Table below has 13 point defects in crystals that contain potassium. Columns: maximum shift of a host atom and maximum gap near the Fermi level. All values calculated with PBEsol in the unnamed plane-wave code.

```
crystal,crystal structure,defect,max. shift of a host atom (Å),max. gap near the Fermi level (eV)
KMgF3,cubic perovskite,"Mg vacancy, cell of 39 atoms",0.12,7.2
RbKAl2F8,Cmmm,"F interstitial, cell of 25 atoms",1.31,6.2
KBe2BO3F2,R32,"Li interstitial, cell of 37 atoms",0.70,5.9
K2WO4,C2/m,"K vacancy (site 2 of 2), cell of 27 atoms",0.31,4.7
K6Si2O7,P2_1/c,"H interstitial, cell of 31 atoms",0.21,3.0
K3I2Cl,C2/m,"O interstitial, +2.4% biaxial strain in the (11-20) plane, cell of 25 atoms",0.72,2.2
Rb3KH2F2,I4/mmm,"F vacancy, cell of 31 atoms",0.20,2.1
KAuS,Cmcm,"S vacancy, cell of 23 atoms",0.37,2.1
KZn2BBr2O3,R32,"Cu interstitial, cell of 37 atoms",1.79,2.1
K2PtCl4,P4/mmm,"K vacancy, cell of 27 atoms",0.15,1.9
KLaZnH6,P3m1,"Zn vacancy, cell of 53 atoms",0.31,1.5
CsKTl2O2,P-1,"Cs interstitial, cell of 37 atoms",2.88,1.3
K2NbSbO6,Pmm2,"K vacancy, cell of 39 atoms",0.07,0.8
```

No clear link between maximum shift of a host atom and maximum gap near the Fermi level in this table. For maximum shift of a host atom, the Cs interstitial in CsKTl2O2 is at the top with 2.88 Å and the K vacancy in K2NbSbO6 at the bottom with 0.07 Å.